We calculated the minimum direct gaps of 7 crystals of space group P-3m1 with LDA, running the calculations in Quantum ESPRESSO 7.5. The table gathers the results. The structures used here were relaxed beforehand with r2SCAN, another method. The mean atomic mass was not calculated in the usual sense. You can get it from the formula alone.

```
crystal     mean atomic mass (u)  minimum direct gap (eV)
BaSr2Ti3O9                  40.0                    2.003
HfSiO4                      45.1                    3.794
KIrS2                       73.9                    1.216
CaMg2Sb2                    66.4                    1.400
CaMg2As2                    47.7                    1.482
CaMg2Bi2                   101.3                    0.421
BaSr2Hf3O9                  66.1                    3.837
```

For minimum direct gap, the table runs from 0.421 eV for CaMg2Bi2 up to 3.837 eV for BaSr2Hf3O9. As a rough rule, crystals with a larger minimum direct gap tend to have a lower mean atomic mass. Not every pair follows this rule. BaSr2Hf3O9 has a larger minimum direct gap than BaSr2Ti3O9 (3.837 eV against 2.003 eV), yet its mean atomic mass is higher: 66.1 u against 40.0 u. In CaMg2As2 1.482 eV, CaMg2Sb2 1.400 eV, CaMg2Bi2 0.421 eV, a single element is replaced by the next one down its group each time, and the minimum direct gap goes down with each replacement.